Table of net spin moments per atom: crystals of three elements

Below are net spin moments per atom for 7 crystals of three elements. The values come from PBEsol calculations run in PySCF. The crystal structures were relaxed beforehand with r2SCAN. No calculation went into the mean atomic mass. It is taken from the formula.

```
crystal,mean atomic mass (u),net moment per atom (μB)
MnAlFe2 (Heusler),48.4,1.508
LaFeO3 (cubic perovskite),48.6,0.681
Mn2AlCo (F-43m),48.9,1.856
MnAlNi2 (Heusler),49.8,1.057
K3MoBr6 (Fm-3m),69.3,0.300
MnAlRu2 (Heusler),71.0,0.539
K3MoI6 (Fm-3m),97.5,0.300
```

As a rule, where the net spin moment per atom is larger, the mean atomic mass is lower. Against the trend, Mn2AlCo has a larger net spin moment per atom than MnAlFe2, 1.856 μB against 1.508 μB, and a mean atomic mass that is higher, 48.9 u against 48.4 u. Mean net spin moment per atom: 1.240 μB for the 4 crystals that contain manganese, 0.427 μB for the others.